Project table of sulfur vacancies with gap between filled and empty levels, outward shift of the neighbours and defect formation energy

This table holds the gap between filled and empty levels, outward shift of the neighbours and defect formation energy for 15 sulfur vacancies. None of it is measured: the numbers were computed with PBE+D3(BJ), using the unnamed code.

\begin{tabular}{lrrrrr}
\hline
crystal & crystal structure & defect & gap between filled and empty levels (eV) & mean outward shift of neighbours (Å) & defect formation energy (eV) \\
\hline
SiSnS4 & P-4m2 & S vacancy (next to 2 Sn), cell of 23 atoms & 0.000 & -0.24 & 1.0 \\
Ga8Se5S3 & P3m1 & S vacancy (site 1 of 3), cell of 47 atoms & 0.465 & -0.28 & 3.3 \\
MoSeS & P-6m2 & S vacancy, cell of 23 atoms & 0.045 & -0.02 & 3.5 \\
HfSn3S8 & Cm & S vacancy (site 1 of 8), cell of 23 atoms & 0.000 & 0.03 & 1.8 \\
Sn2SeS3 & P-3m1 & S vacancy, cell of 35 atoms & 0.459 & 0.06 & 1.9 \\
WS2 & P6\_3/mmc & S vacancy, +2.4\% biaxial strain in the (0001) plane, cell of 23 atoms & 0.191 & -0.04 & 2.4 \\
WMo3Se4S4 & Cm & S vacancy (site 3 of 4), cell of 23 atoms & 0.268 & -0.03 & 3.4 \\
Mo4TeSe4S3 & Cm & S vacancy (site 3 of 3), cell of 23 atoms & 0.000 & -0.01 & 3.4 \\
GaTlSeS & P3m1 & S vacancy (next to 3 Tl), cell of 31 atoms & 0.267 & -0.15 & 1.2 \\
Ga3InS4 & P3m1 & S vacancy (site 4 of 4), cell of 31 atoms & 0.821 & -0.23 & 1.9 \\
Bi4Te3S3 & C2/m & S vacancy (6-fold site), cell of 29 atoms & 0.000 & -0.05 & 2.2 \\
W2SeS3 & Pmm2 & S vacancy (site 1 of 3), cell of 23 atoms & 0.588 & -0.05 & 3.4 \\
Pt2SnS6 & P-3m1 & S vacancy (site 3 of 3), cell of 35 atoms & 0.155 & 0.01 & 2.2 \\
WSeS & P-6m2 & S vacancy (site 1 of 2), cell of 47 atoms & 0.327 & -0.05 & 3.7 \\
MoS2 & P6\_3/mmc & S vacancy, +0.75\% biaxial strain in the (0001) plane, cell of 23 atoms & 0.158 & -0.02 & 1.9 \\
\hline
\end{tabular}

The defect formation energy ranges from 1.0 eV for the S vacancy in SiSnS4 up to 3.7 eV for the S vacancy in WSeS. We see no clear connection between the defect formation energy and the gap between filled and empty levels in these crystals. The 8 crystals that contain selenium have a mean defect formation energy of 3.0 eV. The others average 1.9 eV.